The table holds 10 films that contain tellurium. It lists their minimum direct gap, ionisation energy and electron affinity. CP2K was used to compute these with PBE+D3. A separate relaxation with PBE gave the crystal structures.

```
crystal,crystal structure,film,minimum direct gap (eV),ionisation energy (eV),electron affinity (eV)
MgTe(10-10),P6_3mc,4.0 Å,2.78,5.73,3.0
Zn6Cd2TeS7(11-20),–,"8 Å, Te at the surface",2.26,5.87,3.6
ZnCdTeSe(11-20),R3m,4.4 Å,2.15,5.47,3.3
ZnTe(10-10),–,"11 Å, Te at the surface",1.57,5.21,3.6
Cd5Te2Se2S(11-20),R3m,6.7 Å,1.49,5.36,3.9
Cd5Te4S(11-20),R3m,9.2 Å,1.41,5.42,4.0
Bi3SbTe5Se(010),Cm,8.6 Å,0.95,4.97,4.1
Sb4Te3Se3(110),C2/m,7.0 Å,0.88,4.96,4.1
Zn3Te2O(10-10),–,"11 Å, O at the surface",0.58,5.16,4.6
CuBiTeSe(010),Pmc2_1,8.7 Å,0.40,4.64,4.5
```

Crystals with a larger minimum direct gap mostly have a higher ionisation energy as well. This is a tendency, not a strict rule. Compare ZnTe(10-10) with Cd5Te4S(11-20). The minimum direct gap is larger for ZnTe(10-10), at 1.57 eV against 1.41 eV. The ionisation energy of ZnTe(10-10), 5.21 eV, is nevertheless lower than that of Cd5Te4S(11-20), 5.42 eV.